### Table of shear modulus, formation energy and bulk modulus for crystals that contain tungsten

For 8 crystals that contain tungsten, the shear modulus, formation energy and bulk modulus given here come from rVV10 calculations run in the unnamed plane-wave code.

```
crystal   structure  shear modulus (GPa)  formation energy (eV/atom)  bulk modulus (GPa)
ZrWTe2S2      P-6m2                10.75                       -0.61                43.1
W2Te3Se          Cm                29.38                       -0.08                42.2
WSe3           Cmcm                20.00                        0.07                34.5
ZnWO4          C2/c                37.92                       -2.07                63.7
ReWTeS3      P2_1/m                26.80                       -0.44                46.8
PtWTe4         P2/m                21.77                        0.02                45.2
W2Te3Se       P-6m2                30.18                       -0.07                43.4
WMoSe6         Amm2                20.75                        0.02                34.8
```

The formation energy ranges from -2.07 eV/atom for ZnWO4 to 0.07 eV/atom for WSe3. In general, the formation energy is lower where the bulk modulus is higher. PtWTe4 and W2Te3Se (Cm) go against this tendency: PtWTe4 has the higher bulk modulus (45.2 GPa against 42.2 GPa), yet its formation energy is higher (0.02 eV/atom against -0.08 eV/atom). Averaged over the 4 crystals that contain selenium, the formation energy is -0.01 eV/atom, compared with -0.77 eV/atom for the rest.